# The volume per atom and density of crystals that contain tin

For 8 crystals that contain tin we compute the volume per atom and density with PET-OMat-S+D3(BJ), using UPET 0.3.1, and collect the results in the table below. We derive the mean atomic mass from the formula alone, not from the calculations.

```
crystal      structure  volume per atom (Å³)  density (g/cm³)  mean atomic mass (u)
GeSn2C3N8           Pm                  10.0              5.4                  32.7
SnO2          I4_1/amd                  14.0              6.0                  50.2
Ti2Sn3Se5S5         Cm                  22.4              5.0                  67.1
PtSn2Se4S2          Cm                  22.6              6.6                  90.3
Sn4Se3S5            Cm                  23.9              5.0                  72.7
MgCdSn2Sb4         I-4                  34.5              5.2                 107.6
SnBr4            P-43m                  37.0              3.9                  87.7
CsSnI3          P4/mbm                  46.4              4.5                 126.5
```

Among these crystals, CsSnI3 has the largest volume per atom, 46.4 Å³, and GeSn2C3N8 the smallest, 10.0 Å³. The volume per atom and the mean atomic mass largely move together: where the volume per atom is larger, the mean atomic mass is usually higher too. Sn4Se3S5 and PtSn2Se4S2 depart from the trend. With a volume per atom of 23.9 Å³, Sn4Se3S5 exceeds PtSn2Se4S2 (22.6 Å³), yet the mean atomic mass of Sn4Se3S5, 72.7 u, is lower than that of PtSn2Se4S2, 90.3 u.